# Point defects in crystals that contain vanadium: calculated density of states near the Fermi level, substitution energy and distance to the site's neighbours

The entries of the following table give the density of states near the Fermi level, substitution energy and distance to the site's neighbours of 15 point defects in crystals that contain vanadium, as computed with HSE06 in the unnamed plane-wave code.

<table>
<tr><th>crystal</th><th>crystal structure</th><th>defect</th><th>DOS within 0.4 eV of the Fermi level (states/eV per atom)</th><th>substitution energy (eV)</th><th>mean distance to neighbours (Å)</th></tr>
<tr><td>VO2</td><td>P4_2/mnm</td><td>S-doped, cell of 24 atoms</td><td>0.0</td><td>1.936</td><td>2.398</td></tr>
<tr><td>V2O3</td><td>R-3c</td><td>Sn-doped, cell of 40 atoms</td><td>0.0</td><td>4.171</td><td>2.059</td></tr>
<tr><td>VB2</td><td>P6/mmm</td><td>Mo-doped, cell of 24 atoms</td><td>0.3</td><td>1.633</td><td>2.317</td></tr>
<tr><td>V2AuPdS4</td><td>P-3m1</td><td>Mn-doped, cell of 32 atoms</td><td>0.3</td><td>3.613</td><td>2.281</td></tr>
<tr><td>V5S4</td><td>I4/m</td><td>Ni-doped, cell of 27 atoms</td><td>0.3</td><td>1.399</td><td>2.462</td></tr>
<tr><td>VIr3</td><td>Cu3Au type</td><td>W-doped, cell of 32 atoms</td><td>0.4</td><td>0.802</td><td>2.697</td></tr>
<tr><td>VMo4Si2Ge</td><td>I4/mcm</td><td>Al-doped, cell of 32 atoms</td><td>0.4</td><td>-0.364</td><td>2.610</td></tr>
<tr><td>VIr</td><td>P4/mmm</td><td>Ta-doped, cell of 32 atoms</td><td>0.7</td><td>-0.530</td><td>2.753</td></tr>
<tr><td>V3Ni</td><td>Pm-3n</td><td>Ti-doped, cell of 32 atoms</td><td>0.8</td><td>-0.101</td><td>2.714</td></tr>
<tr><td>V3Sn</td><td>Pm-3n</td><td>Mo-doped, cell of 32 atoms</td><td>0.8</td><td>-0.045</td><td>2.865</td></tr>
<tr><td>V3Ge</td><td>Pm-3n</td><td>As-doped, cell of 32 atoms</td><td>0.8</td><td>-0.831</td><td>2.623</td></tr>
<tr><td>V3Pd</td><td>Pm-3n</td><td>Nb-doped, cell of 32 atoms</td><td>0.9</td><td>0.150</td><td>2.818</td></tr>
<tr><td>V5Mo</td><td>P-3m1</td><td>Hf-doped, cell of 36 atoms</td><td>0.9</td><td>1.188</td><td>2.743</td></tr>
<tr><td>TaV2</td><td>cubic Laves</td><td>Sc-doped, cell of 24 atoms</td><td>1.0</td><td>1.944</td><td>3.071</td></tr>
<tr><td>V</td><td>bcc</td><td>Ti-doped, cell of 32 atoms</td><td>1.2</td><td>0.338</td><td>2.665</td></tr>
</table>

In these crystals, a larger distance to the site's neighbours generally goes along with a higher density of states near the Fermi level. The trend does not hold for every pair. For Mo-doped V3Sn the distance to the site's neighbours is 2.865 Å, larger than the 2.665 Å of Ti-doped V, but the density of states near the Fermi level of Mo-doped V3Sn is 0.8 states/eV per atom, which is lower than the 1.2 states/eV per atom found for Ti-doped V.

The defects are neutral, and their energies refer to atoms exchanged with the pure elements.